For 8 crystals of space group Fd-3m, the density, volume per atom and formation energy were calculated with r2SCAN+SOC in the unnamed code and collected in the table below.

```
crystal  density (g/cm³)  volume per atom (Å³)  formation energy (eV/atom)
WMo                 14.7                 15.78                        0.01
TiW                 12.0                 16.04                       -0.01
TaW                 18.1                 16.76                       -0.06
VW                  13.4                 14.57                       -0.07
NaIn                 4.7                 24.57                       -0.25
Ta2C                14.9                 13.85                       -0.56
Sc2C                 3.2                 17.67                       -0.64
Zr2C                 6.2                 17.46                       -0.79
```

At the two ends of the range of volume per atom stood NaIn with 24.57 Å³ and Ta2C with 13.85 Å³. A larger volume per atom tended to go with a lower density in this table. An example that did not follow was TaW against VW. The volume per atom was 16.76 Å³ for TaW and 14.57 Å³ for VW, yet the density of TaW (18.1 g/cm³) was higher than that of VW (13.4 g/cm³). Since density is the mean atomic mass divided by the volume per atom, TaW can be denser than VW despite its larger volume per atom. Its atoms are heavier on average: 182.4 u against 117.4 u.